Maximum gap near the Fermi level, distance to the site's neighbours, substitution energy and change in volume per atom, point defects in crystals that contain lead

Listed here are 10 point defects in crystals that contain lead and their maximum gap near the Fermi level, distance to the site's neighbours, substitution energy and change in volume per atom, each value calculated by VASP with PBEsol.

```
crystal	crystal structure	defect	max. gap near the Fermi level (eV)	mean distance to neighbours (Å)	substitution energy (eV)	change in volume (%)
VPbO3	P4mm	H-doped, cell of 30 atoms	1.3	1.792	3.8	-5.2
SrPb3Se2S2	R-3m	Ag-doped, cell of 32 atoms	0.6	2.924	4.6	-2.6
SiPbC2	P-4m2	In-doped, cell of 32 atoms	1.0	2.204	-0.6	-0.6
PbCl2	Pnma	Au-doped, cell of 24 atoms	1.9	2.884	3.6	0.2
TiSnPb2O6	P4mm	Ta-doped, cell of 40 atoms	2.3	2.005	-3.4	0.4
ZrTi2Pb3O9	Pm	Nb-doped, cell of 30 atoms	2.2	1.974	1.5	0.8
BaTi2PbO6	I4mm	Cu-doped, cell of 40 atoms	0.8	2.424	2.3	2.3
Pb3SeS2	I4/mmm	I-doped, cell of 30 atoms	0.3	3.268	0.4	2.6
Li2Ta2PbO7	I4/mmm	Cd-doped, cell of 24 atoms	2.6	2.200	3.7	3.9
PbTiO3	P4mm	In-doped, cell of 30 atoms	2.0	2.104	6.3	6.7
```

A larger distance to the site's neighbours generally goes with a smaller maximum gap near the Fermi level here, though not in every case. Compare Cd-doped Li2Ta2PbO7 and H-doped VPbO3. Cd-doped Li2Ta2PbO7 has a larger distance to the site's neighbours (2.200 Å vs 1.792 Å), but its maximum gap near the Fermi level is larger: 2.6 eV vs 1.3 eV. Likewise, Au-doped PbCl2 has a larger distance to the site's neighbours than In-doped SiPbC2 (2.884 Å vs. 2.204 Å) but a larger maximum gap near the Fermi level (1.9 eV vs. 1.0 eV). For the 6 crystals that contain oxygen, mean maximum gap near the Fermi level is 1.9 eV. For all others it is 0.9 eV.